### Point defects in crystals that contain arsenic: maximum gap near the Fermi level, defect formation energy and outward shift of the neighbours

The table lists the maximum gap near the Fermi level, defect formation energy and outward shift of the neighbours of 14 point defects in crystals that contain arsenic. All values were calculated with PBE in the unnamed plane-wave code.

```
crystal     crystal structure                                                     defect  max. gap near the Fermi level (eV)  defect formation energy (eV)  mean outward shift of neighbours (Å)
Tl3AsSe2S                  Cm                         S-on-Se antisite, cell of 28 atoms                                1.01                         0.003                                -0.088
Al2SbAs                   R3m                        As-on-Sb antisite, cell of 28 atoms                                0.51                        -0.712                                -0.144
AlInAs2                  Ima2          Al-on-In antisite (site 1 of 2), cell of 32 atoms                                0.51                        -0.469                                -0.134
SiGe5AsP5                   –    As-on-P antisite (site 3 of 5), sheet, cell of 36 atoms                                1.50                        -0.017                                 0.022
Al3As2P                  Imm2                               As vacancy, cell of 29 atoms                                0.77                         4.031                                -0.228
GaAlAs2                 P-4m2                        Al-on-Ga antisite, cell of 32 atoms                                0.96                        -0.286                                -0.008
In4AsP3                 P-43m                                P vacancy, cell of 31 atoms                                0.21                         2.450                                -0.251
Tl3AsSe3                  R3m                               As vacancy, cell of 27 atoms                                0.67                         1.527                                -0.751
Al4SbAs2P               P-42m                               As vacancy, cell of 63 atoms                                0.47                         3.260                                -0.281
In4AsPO10                  P1                 O vacancy (site 6 of 10), cell of 31 atoms                                1.62                         4.119                                -0.126
Ga2AsP                     Cm                 As vacancy (site 1 of 2), cell of 31 atoms                                0.75                         3.232                                -0.193
Al5Sb2As2P                 Cm  Al vacancy (next to 1 As, 1 P and 2 Sb), cell of 29 atoms                                0.55                         2.879                                -0.251
Al5AsP4                   R3m           P-on-Al antisite (site 2 of 5), cell of 70 atoms                                1.12                         2.700                                 0.060
Al3In2As5                  C2                 As vacancy (site 3 of 3), cell of 39 atoms                                0.74                         3.530                                -0.178
```

As a rule of thumb, a larger maximum gap near the Fermi level comes with a larger outward shift of the neighbours in this table. Some crystals do not follow it. Compare the As vacancy in Al3As2P and the Al-on-In antisite in AlInAs2. The As vacancy in Al3As2P has the larger maximum gap near the Fermi level, 0.77 eV against 0.51 eV. But its outward shift of the neighbours is smaller, -0.228 Å against -0.134 Å. The P-on-Al antisite in Al5AsP4 has the largest outward shift of the neighbours in the table, 0.060 Å. The As vacancy in Tl3AsSe3 has the smallest outward shift of the neighbours, -0.751 Å.

The defects are neutral. Their energies are for atoms exchanged with the pure elements.